The formation energy and net spin moment per atom of 9 crystals of space group P1 that contain oxygen appear in the table that follows. They come from calculations with PBE+U, carried out in VASP. The mean atomic mass is simply worked out from the formula, and so stands apart from the calculated values.

| crystal | formation energy (eV/atom) | net moment per atom (μB) | mean atomic mass (u) |
|---|---|---|---|
| Mn6CoSbO12 | -1.83 | 1.300 | 35.12 |
| NaTi2V6O13 | -2.70 | 0.409 | 28.74 |
| Ba5Co2SbO10 | -2.44 | 0.278 | 60.35 |
| Sr6V5O15 | -2.89 | 0.269 | 39.25 |
| VFe3Ag4O8 | -1.37 | 0.188 | 48.62 |
| BaVI6O18 | -1.24 | 0.038 | 47.60 |
| LiCoP2O7 | -2.37 | 0.000 | 21.80 |
| BaCa2V6O15 | -2.74 | 0.000 | 31.80 |
| FeHg3O3F3 | -1.32 | 0.000 | 76.26 |

Splitting the table, the mean net spin moment per atom is 0.526 μB for the 3 crystals that contain cobalt and 0.151 μB for the remaining ones. Setting the net spin moment per atom against the formation energy, we find no consistent pattern in these crystals.